## Crystals of space group Fm-3m, with calculated longitudinal speed of sound, Young's modulus, mean nearest-neighbour distance and formation energy

Calculations with PBEsol in Quantum ESPRESSO 7.5 gave the longitudinal speed of sound, Young's modulus, mean nearest-neighbour distance and formation energy shown here. The table contains 12 crystals of space group Fm-3m. These calculations do not tell whether each crystal can be made. A few of them have only been described on paper.

| crystal | longitudinal speed of sound (km/s) | Young's modulus (GPa) | mean nearest-neighbour distance (Å) | formation energy (eV/atom) |
|---|---|---|---|---|
| KW3 | 4.216 | 158 | 2.8175 | 1.7451 |
| Sr6BiSbN2 | 4.389 | 96 | 2.7881 | −0.9922 |
| Sr6SnPbO2 | 4.235 | 91 | 2.7630 | −1.5622 |
| La6AlInN2 | 4.507 | 112 | 2.7299 | −0.8777 |
| TiTaRh6 | 6.266 | 405 | 2.7049 | −0.6420 |
| Cr3W | 6.356 | 339 | 2.5226 | 0.0634 |
| BaSrZr2O6 | 7.106 | 243 | 2.2516 | −3.3679 |
| Cs2TaNbO6 | 6.745 | 303 | 2.2119 | −2.4438 |
| Ba2TaGaO6 | 6.064 | 232 | 2.1636 | −2.8378 |
| K2PdF6 | 3.052 | 25 | 2.1438 | −2.1080 |
| Ba2NaClO6 | 5.506 | 136 | 1.9888 | −1.3815 |
| Ag2SiF6 | 3.216 | 25 | 1.9294 | −2.1718 |

The highest longitudinal speed of sound in the table belongs to BaSrZr2O6, at 7.106 km/s. The lowest belongs to K2PdF6, at 3.052 km/s. In most cases, the crystal with the higher longitudinal speed of sound also has the higher Young's modulus. Some pairs break this pattern. BaSrZr2O6 and TiTaRh6 form an exception. The longitudinal speed of sound of BaSrZr2O6 is 7.106 km/s, against 6.266 km/s for TiTaRh6. The Young's modulus of BaSrZr2O6 is 243 GPa, which is lower than the 405 GPa of TiTaRh6.